Worked example: outward shift of the neighbours, defect formation energy and maximum shift of a host atom of point defects in crystals that contain titanium

We begin with a table of 11 point defects in crystals that contain titanium, giving the outward shift of the neighbours, defect formation energy and maximum shift of a host atom of each as calculated with MACE-MPA-0 in the program MACE 0.3.16.

| crystal | crystal structure | defect | mean outward shift of neighbours (Å) | defect formation energy (eV) | max. shift of a host atom (Å) |
|---|---|---|---|---|---|
| ZrHf2TiO8 | P-42m | Hf vacancy, cell of 23 atoms | 0.3 | 15.986 | 0.4 |
| BaTiO3 | Amm2 | Ti vacancy, −1.6% biaxial strain in the (001) plane, cell of 29 atoms | 0.2 | 13.505 | 0.3 |
| Mg2TiGeO6 | R3 | Mg-on-Ge antisite, cell of 40 atoms | 0.1 | 0.955 | 0.2 |
| Ba2SrTi3O9 | P4mm | Ti vacancy (site 2 of 3), cell of 29 atoms | 0.1 | 13.714 | 0.4 |
| SrTiO3 | I4/mcm | Sr vacancy, cell of 39 atoms | 0.1 | 7.695 | 0.2 |
| Zr2Ti3N5 | C2/m | Zr-on-Ti antisite (site 1 of 2), cell of 30 atoms | 0.1 | 0.193 | 0.1 |
| Sr2TiTaO6 | P4/mmm | Sr vacancy, cell of 29 atoms | 0.1 | 2.088 | 0.1 |
| Ti3Co3Si2Ge | P-62m | Ge-on-Si antisite, cell of 27 atoms | 0.0 | 0.546 | 0.1 |
| ZrTiPt2Si4 | Pm | Si vacancy (site 1 of 4), cell of 31 atoms | 0.0 | 0.329 | 0.2 |
| TiAl2 | Pmmn | Ti vacancy, cell of 23 atoms | 0.0 | 1.550 | 0.2 |
| ZrHfTiGeO8 | I-4 | O vacancy (next to 1 Ge), cell of 23 atoms | -0.3 | 3.979 | 0.3 |

The defect formation energy is highest for the Hf vacancy in ZrHf2TiO8 (15.986 eV) and lowest for the Zr-on-Ti antisite in Zr2Ti3N5 (0.193 eV). The defect formation energy and the maximum shift of a host atom broadly rise together: the crystals with a higher defect formation energy are, for the most part, those with a larger maximum shift of a host atom. Compare the Sr vacancy in Sr2TiTaO6 with the Si vacancy in ZrTiPt2Si4. The defect formation energy of the Sr vacancy in Sr2TiTaO6 is higher (2.088 eV against 0.329 eV), while its maximum shift of a host atom is smaller (0.1 Å against 0.2 Å). Splitting the table, the mean defect formation energy is 8.275 eV for the 7 crystals that contain oxygen and 0.655 eV for the remaining ones. Each defect is neutral, and its energy is given for atoms exchanged with the pure elements.